For 8 crystals of two elements, we calculated the band gaps with MS2, using VASP, and collect the results in the following table. The geometries entering these calculations come from a prior relaxation with r2SCAN+rVV10. The mean atomic mass in the table is not a result of the calculations. It follows directly from the chemical formula.

```
crystal  structure  mean atomic mass (u)  band gap (eV)
FeCl3          R-3                  40.5          0.000
CrCl3          R-3                  39.6          2.826
SnSe          Pnma                  98.8          0.697
BN        P6_3/mmc                  12.4          3.947
MnBr2         R-3m                  71.6          2.568
Te2C          Pa-3                  89.1          1.313
BN             R3m                  12.4          4.507
Se2C          Pa-3                  56.7          2.564
```

- Looking down the table, one sees that the band gap mostly runs opposite to the mean atomic mass: crystals with a higher mean atomic mass usually have a smaller band gap.
- MnBr2 is an exception to this trend: its mean atomic mass is higher than that of FeCl3 (71.6 u against 40.5 u), yet its band gap is larger (2.568 eV against 0.000 eV).
- The largest band gap in the table belongs to BN (R3m), with 4.507 eV, and the smallest band gap to FeCl3, with 0.000 eV.